Films with (010) faces that contain silicon: density of states near the Fermi level and work function

In this exercise we examine 8 films with (010) faces that contain silicon. The table reports their density of states near the Fermi level and work function, each calculated with LDA as implemented in SIESTA. It should be mentioned that the crystal structures had been relaxed with PBEsol before these values were calculated.

```
crystal       crystal structure    film  DOS within 0.2 eV of the Fermi level (states/eV per atom)  work function (eV)
HfPtSi2(010)             Pmc2_1   6.8 Å                                                      0.651                3.13
ZrSi(010)                  Cmcm   4.9 Å                                                      0.500                3.15
ZrTiSi2(010)             Pmc2_1   5.1 Å                                                      1.183                3.85
WMoSi4(010)                Cmmm  11.7 Å                                                      0.403                4.53
TiSi2(010)                 Fddd   8.2 Å                                                      0.545                4.56
NiPtSi2(010)             Pmc2_1  11.6 Å                                                      0.479                4.78
Pt2SiGe(010)             P2_1/m   5.5 Å                                                      0.473                4.90
SiGeP2(010)                  Cm   8.6 Å                                                      0.249                5.00
```

A higher density of states near the Fermi level is generally accompanied by a smaller work function in this table. One exception is NiPtSi2(010). Its density of states near the Fermi level of 0.479 states/eV per atom exceeds the 0.403 states/eV per atom of WMoSi4(010), while its work function, at 4.78 eV, is larger than that of WMoSi4(010), at 4.53 eV. The density of states near the Fermi level is highest for ZrTiSi2(010), which reaches 1.183 states/eV per atom, and lowest for SiGeP2(010), which has 0.249 states/eV per atom.